## Mean nearest-neighbour distance, isotopically pure lattice thermal conductivity at 300 K and density of crystals with the antifluorite structure

In this example, 7 crystals with the antifluorite structure are compared. Their mean nearest-neighbour distance, isotopically pure lattice thermal conductivity at 300 K and density were calculated with PET-MAD-S 1.6+D3(BJ), using UPET.

```
crystal,mean nearest-neighbour distance (Å),"lattice thermal conductivity at 300 K, single isotopes (W/(m K))",density (g/cm³)
Li2S,2.4369,18.6,1.712
Na2Se,2.9037,6.0,2.752
Rb2S,3.3318,3.5,2.960
Li2Te,2.7803,12.0,3.550
Na2S,2.7913,9.3,1.935
K2O,2.7320,4.6,2.491
Li2O,1.9605,35.7,2.138
```

As a rule, crystals with a higher isotopically pure lattice thermal conductivity at 300 K are seen to have a smaller mean nearest-neighbour distance, although there are exceptions. An exception to this tendency is formed by Na2S and K2O. The isotopically pure lattice thermal conductivity at 300 K of Na2S is higher (9.3 W/(m K) against 4.6 W/(m K)), yet its mean nearest-neighbour distance (2.7913 Å) is larger than that of K2O (2.7320 Å). The mean nearest-neighbour distance ranges from 1.9605 Å for Li2O to 3.3318 Å for Rb2S.